Table 1 lists the density of states near the Fermi level, work function and surface energy of 21 films that contain nickel. I calculated all values with PBE in the unnamed plane-wave code.

```
crystal          crystal structure    film  DOS within 0.2 eV of the Fermi level (states/eV per atom)  work function (eV)  surface energy (J/m²)
NiRu3(110)                  Cmc2_1   4.5 Å                                                       1.64               4.820                  2.952
VNiPt(010)                    Imm2   9.1 Å                                                       1.34               4.560                  2.750
NiIrSi2(010)                Pmc2_1  17.9 Å                                                       0.32               4.691                  2.592
FeNi3(100)                  I4/mmm   5.3 Å                                                       1.25               4.718                  2.343
MnFeNi(110)                   I4mm   3.5 Å                                                       1.06               4.389                  2.099
Fe2NiPt(010)                  C2/m   5.4 Å                                                       0.96               4.495                  2.007
Ni3RuN(010)                   C2/m   5.9 Å                                                       1.29               4.850                  1.931
AlNi(11-20)                   R-3m   4.1 Å                                                       0.91               4.336                  1.768
NiPdSi(10-10)                P-62m  10.7 Å                                                       0.35               4.713                  1.702
NiPtGe2(010)                Pmn2_1  16.7 Å                                                       0.42               4.625                  1.484
NiPd2IrGe2(010)             P2_1/m   5.7 Å                                                       0.58               4.809                  1.451
NiPdSi2(010)                P2_1/m   5.1 Å                                                       0.37               4.552                  1.427
TiZn2Ni2Au(110)               P4mm   8.4 Å                                                       0.68               4.517                  1.299
Fe5Ni(11-20)                  R-3m   3.9 Å                                                       1.13               4.433                  1.267
CoNiSi2(110)                  Pmm2   4.4 Å                                                       0.81               4.895                  1.267
Ni3Sn2(001)                   Pnma  16.4 Å                                                       0.69               4.599                  1.123
LaNiSnH2(11-20)           P6_3/mmc   8.9 Å                                                       0.54               3.899                  1.083
TiNiGe2(010)                Pmn2_1  11.8 Å                                                       0.58               3.989                  1.054
NiAu(10-10)                   R-3m   6.5 Å                                                       1.50               5.168                  1.013
Ni3CuSn2(11-20)              P-6m2   6.5 Å                                                       0.72               4.474                  0.892
Ni3Te2(001)                 P2_1/m  15.2 Å                                                       0.84               4.582                  0.616
```

The surface energy and the density of states near the Fermi level show no consistent relation across these crystals.